Table of minimum direct gaps for crystals of space group P-4m2

This table contains calculated values of the minimum direct gaps for 13 crystals of space group P-4m2. The calculations were made with HSE06@PBE in GPAW. All structures had been relaxed with PBEsol before the values were calculated. The mean atomic mass column follows directly from the formula, not from the calculations.

```
crystal    minimum direct gap (eV)  mean atomic mass (u)
Al6AsP5                        2.2                 32.64
Y2TaNbO8                       4.3                 48.30
Ga6AsP5                        2.2                 54.01
MgHgSe2                        1.5                 95.71
ZrHf3Se8                       1.0                104.87
Hf2SiGeO8                      4.9                 48.81
HfSn3O8                        3.0                 55.22
AlIn5P6                        1.7                 65.58
NbBiO4                         2.3                 60.98
ZnCd3Te4                       1.6                114.13
Zn4Te3Se                       2.1                 90.41
AlGa7As8                       1.4                 69.65
SiC3                           2.8                 16.03
```

A minimum direct gap of 4.9 eV is calculated for Hf2SiGeO8, the largest value in the table. The smallest, 1.0 eV, belongs to ZrHf3Se8. Crystals with a larger minimum direct gap tend to have a lower mean atomic mass. HfSn3O8 does not follow this tendency. Compared with Al6AsP5, it has the larger minimum direct gap (3.0 eV against 2.2 eV), but the higher mean atomic mass (55.22 u against 32.64 u). A further exception is found for Hf2SiGeO8 and SiC3: the minimum direct gap of Hf2SiGeO8 is larger (4.9 eV against 2.8 eV), yet its mean atomic mass is higher than that of SiC3 (48.81 u against 16.03 u). Averaged over the 4 crystals that contain oxygen, the minimum direct gap is 3.6 eV. Over the other crystals it is 1.8 eV.